Below are longitudinal speed of sound, Young's modulus and band gap of 14 crystals that contain zinc. All values come from PBEsol calculations in GPAW.

| crystal | structure | longitudinal speed of sound (km/s) | Young's modulus (GPa) | band gap (eV) |
|---|---|---|---|---|
| ZnHgTeSe | P3m1 | 3.3 | 48.71 | 0.0 |
| ZnCd2Te3 | P3m1 | 3.4 | 44.53 | 0.7 |
| Zn2Cd2Te3Se | P3m1 | 3.5 | 45.88 | 0.2 |
| Zn2HgTeS2 | P3m1 | 3.6 | 44.71 | 0.0 |
| ZnSnSb2 | I-42d | 3.7 | 62.15 | 0.0 |
| ZnCdSe2 | P-4m2 | 3.9 | 56.12 | 0.7 |
| Zn3TeSe2 | I-4m2 | 4.2 | 70.41 | 1.0 |
| ZnPt3 | Cu3Au type | 4.4 | 216.90 | 0.0 |
| MgZn2Se3 | Imm2 | 4.4 | 59.74 | 1.6 |
| Zn2CdSeS2 | I-4m2 | 4.6 | 69.21 | 1.3 |
| ZnCdO2 | P-4m2 | 5.0 | 69.90 | 0.0 |
| ZrZn2 | cubic Laves | 5.1 | 152.83 | 0.0 |
| ZrZn2Ga | P4/mmm | 5.3 | 184.50 | 0.0 |
| ZnS | wurtzite | 5.4 | 89.23 | 2.2 |

- ZnS has the highest longitudinal speed of sound in the table, 5.4 km/s. The lowest longitudinal speed of sound, 3.3 km/s, belongs to ZnHgTeSe.
- Crystals with a higher Young's modulus mostly have a higher longitudinal speed of sound.
- Against this tendency, ZnPt3 has a higher Young's modulus than ZnS (216.90 GPa against 89.23 GPa) and still a lower longitudinal speed of sound (4.4 km/s against 5.4 km/s).
- Averaged over the 5 crystals that contain tellurium, the longitudinal speed of sound is 3.6 km/s. For the rest it is 4.6 km/s.

Band gaps calculated with PBEsol are usually smaller than measured ones.